For 10 films that contain indium, the surface energy, electron affinity, mean nearest-neighbour distance and ionisation energy were calculated with PBEsol using the unnamed plane-wave code, and the results are collected in the table below.

```
crystal            crystal structure    film  surface energy (J/m²)  electron affinity (eV)  mean nearest-neighbour distance (Å)  ionisation energy (eV)
GaInBiAs(11-20)                  R3m   4.4 Å                  0.379                     3.7                               2.5373                    4.72
GaIn2Sb3(11-20)                 P3m1   4.5 Å                  0.384                     3.8                               2.6981                    4.84
In3SbAsP(100)                   Imm2   6.5 Å                  0.559                     4.6                               2.6274                    4.68
ScInS2(11-20)               P6_3/mmc   7.3 Å                  0.642                     3.3                               2.5654                    4.53
GaInP2(11-20)                   P3m1   6.0 Å                  0.688                     4.5                               2.3807                    5.55
LiInO2(100)                 I4_1/amd   4.3 Å                  0.789                     3.7                               2.1306                    5.55
AlIn2P3(010)                    Imm2   6.1 Å                  0.791                     4.7                               2.4388                    5.27
In2CuAgS4(100)                   I-4  14.0 Å                  0.807                     4.3                               2.3274                    5.12
Al2GaIn2P5(11-20)                R3m   6.0 Å                  0.846                     5.0                               2.3766                    5.47
In2AgAuO4(11-20)               P-6m2   4.9 Å                  0.968                     4.6                               2.0326                    4.70
```

Crystals with a higher surface energy tend to have a smaller mean nearest-neighbour distance, although the relation is not strict. The tendency does not hold for In3SbAsP(100) and GaInBiAs(11-20). The surface energy is 0.559 J/m² for In3SbAsP(100) and 0.379 J/m² for GaInBiAs(11-20), but the mean nearest-neighbour distance of In3SbAsP(100), 2.6274 Å, is larger than the 2.5373 Å of GaInBiAs(11-20).

The same irregularity appears for Al2GaIn2P5(11-20) relative to LiInO2(100). Here Al2GaIn2P5(11-20) has the higher surface energy of the two, with 0.846 J/m² against 0.789 J/m², and yet its mean nearest-neighbour distance is larger, amounting to 2.3766 Å as against 2.1306 Å for LiInO2(100). The mean surface energy is 0.574 J/m² for the 4 crystals that contain gallium and 0.759 J/m² for those that do not.